## Calculated density and volume per atom of crystals of four elements

For 10 crystals of four elements, we calculated the density and volume per atom with PBEsol as implemented in VASP. Unlike the other columns, the mean atomic mass was not calculated but taken from the formula.

```
crystal,structure,mean atomic mass (u),density (g/cm³),volume per atom (Å³)
HfMo2CN2,I4/mmm,68.4,10.732,10.6
Si5GeSnC5,Pm,32.7,4.292,12.6
LuHfAlO5,Amm2,57.6,7.406,12.9
CoIr2RuSi8,Cmmm,64.1,7.363,14.5
Ti2AlSi2Ge,C2,41.9,4.696,14.8
Zn5Hg3SeS7,P3m1,77.0,5.851,21.9
GaInAu2S4,I-42m,88.3,6.626,22.1
AlGaCu2Te4,I-4,91.8,5.672,26.9
SrHfBi2Sb4,P4/mmm,146.4,8.948,27.2
GaSb3Te4Se2,Cm,110.3,6.382,28.7
```

A larger volume per atom generally goes with a higher mean atomic mass, although not in every case. The tendency does not hold for Ti2AlSi2Ge and HfMo2CN2. Although Ti2AlSi2Ge has a larger volume per atom, 14.8 Å³ compared with 10.6 Å³, its mean atomic mass of 41.9 u is lower than the 68.4 u of HfMo2CN2. The largest volume per atom in the table belongs to GaSb3Te4Se2, at 28.7 Å³, and the smallest volume per atom to HfMo2CN2, at 10.6 Å³. A mean volume per atom of 25.9 Å³ is found for the 3 crystals that contain gallium, while the other crystals average 16.4 Å³.